**Calculated formation energy and mean nearest-neighbour distance of crystals of space group P3m1 that contain copper**

The table below lists the formation energy and mean nearest-neighbour distance of 13 crystals of space group P3m1 that contain copper, as I calculated them with LDA in VASP 6.6.1.

```
crystal	formation energy (eV/atom)	mean nearest-neighbour distance (Å)
Zn2CuO3	-1.34	1.93
GaCuO2	-1.31	1.88
Ga2CuAgO4	-1.26	1.90
HfCuN2	-0.93	1.98
Al3NiCu	-0.47	2.41
CuSbS2	-0.13	2.32
Cu2TeSe	-0.04	2.43
AlCu	-0.03	2.50
Cu5Au4Sn3	0.05	2.66
GaCu	0.05	2.50
InCuAg	0.07	2.66
InCoCu	0.11	2.53
CuSbTe2	0.14	2.62
```

- Of the crystals listed, CuSbTe2 has the highest formation energy (0.14 eV/atom) and Zn2CuO3 the lowest formation energy (-1.34 eV/atom).
- Crystals with a higher formation energy mostly have a larger mean nearest-neighbour distance as well.
- One deviation concerns InCoCu and Cu5Au4Sn3: with 0.11 eV/atom against 0.05 eV/atom, InCoCu has the higher formation energy, yet its mean nearest-neighbour distance, 2.53 Å, is smaller than the 2.66 Å of Cu5Au4Sn3.
- Separating out the 3 crystals that contain oxygen gives a mean formation energy of -1.30 eV/atom for them and -0.12 eV/atom for the rest.